# The degree of spin polarisation near the Fermi level, maximum atomic spin moment and density of states near the Fermi level of crystals that contain tantalum

Using LDA calculations run in FLEUR, the degree of spin polarisation near the Fermi level, maximum atomic spin moment and density of states near the Fermi level were determined for 10 crystals that contain tantalum. The results are shown below. Structural relaxation had been carried out with PBEsol before the properties were calculated.

```
crystal,structure,degree of spin polarisation (%),max. spin moment of an atom (μB),DOS within 0.2 eV of the Fermi level (states/eV per atom)
TaFeRu2,Heusler,13,3.0,0.84
TaFePb2O6,P4/mmm,53,2.7,0.32
TaCrN2,P4/mmm,7,2.1,0.43
TaNbCrN3,Imm2,29,2.0,0.63
Ta2CrC3,Immm,30,1.6,0.54
Ta2FeRu,P4/mmm,36,1.3,0.75
TaCoW2,F-43m,3,0.9,1.04
TiTaCoRu,Pmmm,3,0.9,1.04
Ta2MnFe,P4/mmm,50,0.8,0.71
Ba2TaRuO6,Fm-3m,49,0.6,0.40
```

For the 4 crystals that contain iron, the degree of spin polarisation near the Fermi level averages 38 %. The remaining entries average 20 %. On the whole, the density of states near the Fermi level runs against the degree of spin polarisation near the Fermi level, with crystals of higher degree of spin polarisation near the Fermi level mostly showing a lower density of states near the Fermi level. Comparing Ta2FeRu with TaCrN2 shows a departure from the tendency: Ta2FeRu has the higher degree of spin polarisation near the Fermi level (36 % versus 7 %) but the higher density of states near the Fermi level (0.75 states/eV per atom versus 0.43 states/eV per atom). Likewise, Ta2MnFe does not follow the tendency when set beside Ta2CrC3. Its degree of spin polarisation near the Fermi level of 50 % is higher than the 30 % of Ta2CrC3, while its density of states near the Fermi level, at 0.71 states/eV per atom, is higher than the 0.54 states/eV per atom of Ta2CrC3.